Here we turn to 14 crystals that contain copper. Their Young's modulus and elastic constant C12, as listed in the table, come from calculations with SevenNet-0 performed in SevenNet.

| crystal | Young's modulus (GPa) | C12 (GPa) |
|---|---|---|
| Na5CuSb2 (R-3m) | 9.22 | 22 |
| Rb3CuO2 (R-3c) | 14.25 | 15 |
| Ti4CrFe2Cu (R3m) | 42.36 | 155 |
| AlInCu (half-Heusler) | 43.09 | 62 |
| MgCuO2 (P3m1) | 62.35 | 117 |
| InCu4Au (F-43m) | 64.47 | 110 |
| Zn3Cu2O5 (R3m) | 73.48 | 116 |
| Al5Ni3CuIr (P4mm) | 78.47 | 150 |
| TiCo3Cu4 (P3m1) | 85.52 | 117 |
| Fe2Co5Cu3 (P3m1) | 109.04 | 100 |
| NiCu3 (Cu3Au type) | 114.57 | 133 |
| Co2CuAg (P-6m2) | 130.49 | 156 |
| CuIr (P-3m1) | 163.29 | 257 |
| CoCuW8Si2 (P422) | 179.18 | 305 |

The highest elastic constant C12 in the table, 305 GPa, belongs to CoCuW8Si2, whereas Rb3CuO2 has the lowest, 15 GPa. Crystals with a higher Young's modulus tend to have a higher elastic constant C12 as well. Counter to this trend, the Young's modulus of Fe2Co5Cu3 (109.04 GPa) is higher than that of Ti4CrFe2Cu (42.36 GPa), and yet the elastic constant C12 of Fe2Co5Cu3 (100 GPa) is lower than that of Ti4CrFe2Cu (155 GPa).